**Point defects in crystals that contain rhodium: calculated density of states near the Fermi level, change in volume per atom and distance to the site's neighbours**

For 8 point defects in crystals that contain rhodium, the density of states near the Fermi level, change in volume per atom and distance to the site's neighbours were computed with PBEsol. The program used was the unnamed code. The table summarises the results.

```
crystal        crystal structure                      defect  DOS within 0.4 eV of the Fermi level (states/eV per atom)  change in volume (%)  mean distance to neighbours (Å)
Ti2Al2RhIrRu2               I4mm  Ni-doped, cell of 32 atoms                                                        0.3                  −0.5                            2.776
MnAl2FeRh4                P4/mmm  Ag-doped, cell of 32 atoms                                                        0.5                   0.8                            2.625
Ti2Rh                     I4/mmm  Ta-doped, cell of 27 atoms                                                        0.6                   0.6                            2.881
Rh3W                    P6_3/mmc  Ni-doped, cell of 24 atoms                                                        0.7                  −0.8                            2.670
Rh                           fcc                     12.5% V                                                        1.1                  −1.0                            2.664
Zr2Rh                     I4/mcm  Pd-doped, cell of 24 atoms                                                        1.2                   0.1                            2.798
Cr3Rh                      Pm-3n  Pt-doped, cell of 32 atoms                                                        1.4                   0.4                            2.584
PtRh                        R-3m                    6.25% Ni                                                        1.6                  −0.9                            2.682
```

We find no clear connection between distance to the site's neighbours and density of states near the Fermi level among these crystals. Among these crystals, the distance to the site's neighbours is largest for Ta-doped Ti2Rh and smallest for Pt-doped Cr3Rh, with values of 2.881 Å and 2.584 Å respectively.